## Crystals that contain silicon: formation energies

Calculations with PBEsol in VASP gave the formation energies shown here. The set covers 8 crystals that contain silicon. Mean atomic mass is a property of the formula, not an output of the calculations.

```
crystal           formation energy (eV/atom)  mean atomic mass (u)
Ni4PtSi10 (R-3m)                       -0.44                 47.38
Si2Ge3Sn5 (R3m)                         0.13                 86.76
TiSi3O8 (P-6m2)                        -2.90                 21.68
SiGeSnPb (P-4m2)                        0.24                106.66
SnSiO4 (C2)                            -2.10                 35.13
NiPd3Pt4Si8 (Pm)                       -0.68                 86.43
CoSiGe (P-62m)                          0.17                 53.22
MgSi2GeP4 (I-4)                        -0.15                 34.63
```

A higher mean atomic mass usually goes with a higher formation energy in this table. NiPd3Pt4Si8 goes against this. Its mean atomic mass is higher than that of MgSi2GeP4 (86.43 u against 34.63 u). Yet its formation energy is lower (-0.68 eV/atom against -0.15 eV/atom). The mean atomic mass hardly separates SnSiO4 (35.13 u) from MgSi2GeP4 (34.63 u). The formation energy does, at -2.10 eV/atom and -0.15 eV/atom.